Listed below are the calculated band gap and mean nearest-neighbour distance of 11 crystals that contain bromine. All values come from PBE+D3(BJ) calculations carried out in GPAW 26.7.0.

| crystal | band gap (eV) | mean nearest-neighbour distance (Å) |
|---|---|---|
| AlAuPBr (R3m) | 0.000 | 2.55 |
| Bi2IBr (Cm) | 0.401 | 3.02 |
| NiBr2 (R-3m) | 0.630 | 2.53 |
| NbInP2Br2 (P2/m) | 0.000 | 2.55 |
| Bi4BrCl3O4 (Amm2) | 2.452 | 2.58 |
| WAsBr (P-3m1) | 0.000 | 2.58 |
| ZrPbPBr (Pmn2_1) | 0.000 | 2.66 |
| TiBr2 (CdI2 type) | 0.000 | 2.61 |
| SiPBr (Ima2) | 0.946 | 2.27 |
| AgBr (rock salt) | 0.655 | 2.87 |
| Ti2Br3Cl3 (Pm) | 0.000 | 2.46 |

Among these crystals, the mean nearest-neighbour distance of Bi2IBr is the largest, at 3.02 Å. That of SiPBr is the smallest, at 2.27 Å. Within this table, the mean nearest-neighbour distance and the band gap appear to be unrelated. Although the mean nearest-neighbour distance of Bi4BrCl3O4 (2.58 Å) is close to that of TiBr2 (2.61 Å), their band gap differs clearly: 2.452 eV against 0.000 eV.